All entries in the table come from PET-OMat-S calculations in UPET and give the surface energy and mean nearest-neighbour distance of 16 films that contain zinc.

| crystal | crystal structure | film | surface energy (J/m²) | mean nearest-neighbour distance (Å) |
|---|---|---|---|---|
| MgZnHg3Te5(100) | Imm2 | 4.5 Å | 0.13 | 2.7325 |
| Zn2TeSe(11-20) | P3m1 | 4.2 Å | 0.16 | 2.4572 |
| LiZnPS4(100) | I-4 | 14.3 Å | 0.24 | 2.1435 |
| ZnCd2Hg2S5(100) | Imm2 | 8.1 Å | 0.26 | 2.4585 |
| ZnTe(11-20) | P6_422 | 5.0 Å | 0.29 | 2.6098 |
| Zn4BeSe5(100) | I-4m2 | 7.9 Å | 0.31 | 2.3653 |
| CdZnS2(11-20) | R3m | 8.0 Å | 0.32 | 2.3618 |
| MgZn2SeS2(100) | I-4m2 | 4.0 Å | 0.33 | 2.3182 |
| ZnSnO3(0001) | R-3 | 19.1 Å | 0.35 | 2.0303 |
| Zn5Se2S3(11-20) | R3m | 5.9 Å | 0.36 | 2.3360 |
| ZnSe(10-10) | P6_3mc | 10.4 Å | 0.38 | 2.4154 |
| SrZn2Sb2(10-11) | P-3m1 | 6.9 Å | 0.45 | 2.7810 |
| ZnP2(001) | P4_12_12 | 9.2 Å | 0.47 | 2.2467 |
| ZnAl4Pt(100) | I422 | 9.2 Å | 0.92 | 2.5483 |
| ZnCu2(100) | I4/mmm | 6.6 Å | 1.47 | 2.5028 |
| MgZnO2(010) | Cmmm | 11.8 Å | 2.93 | 1.9379 |

Within these crystals, the mean nearest-neighbour distance gives little guide to the surface energy. MgZnO2(010) sits at the bottom of the mean nearest-neighbour distance range with 1.9379 Å, and SrZn2Sb2(10-11) at the top with 2.7810 Å.